**Computed effective hole mass, band gap and effective electron mass for crystals that contain magnesium**

The following table presents calculated values of the effective hole mass, band gap and effective electron mass for 13 crystals that contain magnesium. The calculations were performed in CP2K 2026.2 with PBE. The calculations were performed on crystal structures that had first been relaxed with PBEsol. Whereas the other quantities were calculated, the mean atomic mass is fixed by the chemical formula.

| crystal | structure | mean atomic mass (u) | hole mass (mₑ) | band gap (eV) | electron mass (mₑ) |
|---|---|---|---|---|---|
| Mg2TiSiO6 | R3 | 22 | 1.7 | 3.5 | 2.160 |
| MgCO3 | R-3c | 17 | 3.3 | 5.0 | 1.192 |
| SrMgO4 | P2_1/c | 29 | 2.6 | 2.8 | 1.191 |
| Mg3Zn3W2N8 | Pm | 47 | 1.4 | 3.0 | 0.977 |
| Lu2MgTiO6 | P4/mmm | 52 | 1.2 | 2.1 | 0.553 |
| Mg6ZnO7 | R-3m | 23 | 1.5 | 3.5 | 0.416 |
| Mg4ZrSi2SnN8 | P1 | 30 | 2.3 | 2.7 | 0.350 |
| Mg4ZnO5 | C2/m | 24 | 1.2 | 3.4 | 0.319 |
| Mg4SiPbO8 | F-43m | 33 | 3.1 | 2.0 | 0.262 |
| MgZn5S6 | R3 | 45 | 0.5 | 2.4 | 0.189 |
| Mg4Cd4Se3S5 | R3m | 59 | 0.4 | 1.1 | 0.173 |
| MgZn6CdO8 | Cm | 41 | 0.5 | 0.9 | 0.157 |
| MgZn7Te8 | Pm | 94 | 0.2 | 1.3 | 0.099 |

Crystals with a larger effective electron mass tend to have a larger band gap as well, although the relation is not strict. Compared with Mg6ZnO7, SrMgO4 has the larger effective electron mass (1.191 mₑ against 0.416 mₑ) and nevertheless the smaller band gap (2.8 eV against 3.5 eV), contrary to the tendency. Of the crystals in the table, MgCO3 has the largest band gap (5.0 eV) and MgZn6CdO8 the smallest (0.9 eV).

Band gaps calculated with PBE are usually smaller than measured values.